### Table of distance to the site's neighbours and density of states near the Fermi level for point defects in crystals that contain rhodium

For 9 point defects in crystals that contain rhodium, the distance to the site's neighbours and density of states near the Fermi level were calculated with PBEsol, using VASP, and are given in the following table.

| crystal | crystal structure | defect | mean distance to neighbours (Å) | DOS within 0.4 eV of the Fermi level (states/eV per atom) |
|---|---|---|---|---|
| RhB | NiAs type | S-doped, cell of 32 atoms | 2.276 | 0.2 |
| BaRh2As2 | I4/mmm | 10% Ru | 2.404 | 0.6 |
| Co3Rh | P-6m2 | 11.1% Pd | 2.576 | 1.1 |
| Al4RhIr | P4/mmm | Ru-doped, cell of 24 atoms | 2.583 | 0.3 |
| LaRhGe3 | I4mm | Ga-doped, cell of 25 atoms | 2.585 | 0.3 |
| Al2RhRu | P4/mmm | 12.5% Mn | 2.610 | 0.3 |
| Al2Cu2Rh | R3m | 7.14% Si | 2.629 | 0.5 |
| Al2CuRh | Pmm2 | Ag-doped, cell of 24 atoms | 2.655 | 0.3 |
| YRh2 | cubic Laves | 12.5% La | 3.151 | 0.7 |

The distance to the site's neighbours ranges from 2.276 Å for S-doped RhB to 3.151 Å for YRh2 with 12.5% La. The distance to the site's neighbours gives no reliable indication of the density of states near the Fermi level in this set. With almost equal distance to the site's neighbours, at 2.576 Å for Co3Rh with 11.1% Pd and 2.585 Å for Ga-doped LaRhGe3, the two crystals differ distinctly in density of states near the Fermi level, at 1.1 states/eV per atom and 0.3 states/eV per atom respectively.